### Calculated minimum direct gap, mean nearest-neighbour distance and formation energy for crystals that contain boron

We calculated the minimum direct gap, mean nearest-neighbour distance and formation energy of 9 crystals that contain boron with r2SCAN. The runs were done in VASP 6.6.1. The table below collects the results.

```
crystal	structure	minimum direct gap (eV)	mean nearest-neighbour distance (Å)	formation energy (eV/atom)
Al2GaB3As6	P3m1	0.416	2.20	-0.09
B3Sb2As	I-4m2	0.885	2.19	0.24
AlB2SbP2	P3m1	0.777	2.13	-0.07
AlBP2	P-4m2	1.047	2.12	-0.34
B5As2P3	Imm2	1.470	1.97	-0.33
In5B2N7	R3m	0.367	1.90	0.08
YAlBN3	P3m1	2.357	1.79	-0.86
Ga3B2N5	I-4m2	3.360	1.76	-0.62
Sc3AlB2N6	Cm	2.602	1.72	-1.26
```

At 0.24 eV/atom, B3Sb2As shows the highest formation energy of the set. Sc3AlB2N6 shows the lowest, with -1.26 eV/atom. A higher formation energy usually goes with a smaller minimum direct gap in this set.

B3Sb2As and Al2GaB3As6 form an exception. B3Sb2As leads in formation energy, with 0.24 eV/atom against -0.09 eV/atom. Its minimum direct gap is larger nonetheless, with 0.885 eV against 0.416 eV. The 4 crystals that contain nitrogen have a mean formation energy of -0.67 eV/atom. The remaining crystals average -0.12 eV/atom.